Using PBEsol in Quantum ESPRESSO 7.5, we obtained the Grüneisen parameter, band gap and linear thermal expansion coefficient at 300 K of 10 crystals that contain hydrogen. The table shows them.

```
crystal	Grüneisen parameter at 300 K	band gap (eV)	linear thermal expansion at 300 K (×10⁻⁶/K)
Zr3TiH8 (I4/mmm)	1.2	0.00	6
HfTi3H8 (I4/mmm)	1.2	0.00	6
NbH2 (fluorite)	1.2	0.00	4
ZrTi3H8 (I4/mmm)	1.2	0.00	6
HfTiH4 (P4/mmm)	1.2	0.00	5
CaGaGeH (P3m1)	1.3	0.27	15
BaSr2Al3Si3H3 (R3)	1.1	0.50	12
BaAlSiH (P3m1)	1.1	0.61	11
BaH2 (Pnma)	0.9	2.55	13
Na4HF3 (Pm-3m)	1.5	5.18	34
```

Band gap and linear thermal expansion coefficient at 300 K mostly rise together. A larger band gap usually comes with a larger linear thermal expansion coefficient at 300 K. Compare BaAlSiH with CaGaGeH. The band gap of BaAlSiH is larger, at 0.61 eV against 0.27 eV. But its linear thermal expansion coefficient at 300 K is smaller, at 11 ×10⁻⁶/K against 15 ×10⁻⁶/K. The mean band gap is 0.00 eV among the 4 crystals that contain titanium and 1.52 eV among the remaining ones.